**Computed longitudinal speed of sound and mean nearest-neighbour distance across crystals of three elements**

This table collects 7 crystals of three elements. Their longitudinal speed of sound and mean nearest-neighbour distance were calculated with GPAW at the PBEsol level.

| crystal | structure | longitudinal speed of sound (km/s) | mean nearest-neighbour distance (Å) |
|---|---|---|---|
| Ba4TeSe3 | Pm-3m | 3.6 | 3.340 |
| Cs4HgP2 | R-3m | 2.3 | 3.052 |
| InAlSb2 | P3m1 | 4.0 | 2.702 |
| TaCuIr2 | P4/mmm | 5.0 | 2.682 |
| CsCdF3 | cubic perovskite | 4.2 | 2.413 |
| KMnF3 | cubic perovskite | 5.6 | 2.273 |
| CsMgF3 | cubic perovskite | 5.1 | 2.264 |

The mean nearest-neighbour distance spans from 2.264 Å for CsMgF3 up to 3.340 Å for Ba4TeSe3. There is a general trend in the table for the mean nearest-neighbour distance to be smaller where the longitudinal speed of sound is higher. The trend does not hold for Ba4TeSe3 and Cs4HgP2. Ba4TeSe3 has a higher longitudinal speed of sound than Cs4HgP2 (3.6 km/s and 2.3 km/s). Its mean nearest-neighbour distance of 3.340 Å is still larger than the 3.052 Å of Cs4HgP2.